# Crystals of space group P-6m2 that contain silicon and their calculated lattice parameter a, longitudinal speed of sound and elastic constant C33

The table below lists the lattice parameter a, longitudinal speed of sound and elastic constant C33 of 9 crystals of space group P-6m2 that contain silicon, all calculated with PET-MAD-S 1.6 in UPET 0.3.1.

```
crystal    a (Å)  longitudinal speed of sound (km/s)  C33 (GPa)
SrCdSi      4.48                                 4.3      55.33
SrMgSi      4.55                                 5.1      48.44
BaAlSi      4.30                                 5.3      92.78
AlW6SiC4    3.04                                 5.5     417.82
V2SiAs2S2   3.66                                 5.6     165.73
SiGe        3.91                                 6.0     175.43
Nb6AlSiC4   3.18                                 7.1     302.00
Ti4AlSiN2   3.00                                 8.3     302.85
V2SiS2N2    2.99                                 9.1     374.33
```

Crystals with a higher elastic constant C33 mostly have a smaller lattice parameter a. AlW6SiC4 and Ti4AlSiN2 go against this. Although AlW6SiC4 has the higher elastic constant C33 of the two (417.82 GPa and 302.85 GPa), its lattice parameter a of 3.04 Å is larger than the 3.00 Å of Ti4AlSiN2. The elastic constant C33 is highest for AlW6SiC4, at 417.82 GPa, and lowest for SrMgSi, at 48.44 GPa.